The mean nearest-neighbour distance, effective hole mass and band gap of crystals that contain scandium

Listed below are 6 crystals that contain scandium together with their mean nearest-neighbour distance, effective hole mass and band gap, as calculated with PBE using SIESTA.

| crystal | structure | mean nearest-neighbour distance (Å) | hole mass (mₑ) | band gap (eV) |
|---|---|---|---|---|
| LuScF6 | P-3m1 | 2.16 | 2.65 | 5.8 |
| La2ScBiO6 | Fm-3m | 2.25 | 0.60 | 0.4 |
| Lu2ScInN4 | I-4m2 | 2.31 | 0.34 | 0.7 |
| ScBN2 | R3m | 1.72 | 2.80 | 2.6 |
| ScPtSb | half-Heusler | 2.78 | 0.22 | 0.6 |
| Y2ScAlO6 | R3 | 2.02 | 1.12 | 4.6 |

With 5.8 eV, the band gap of LuScF6 is the largest in the table. That of La2ScBiO6, 0.4 eV, is the smallest. The band gap and the effective hole mass tend to rise together: where the band gap is larger, the effective hole mass is mostly larger too. The comparison of LuScF6 with ScBN2 departs from the trend: the band gap is 5.8 eV for LuScF6 and 2.6 eV for ScBN2, but the effective hole mass is 2.65 mₑ and 2.80 mₑ, so LuScF6 has the smaller value.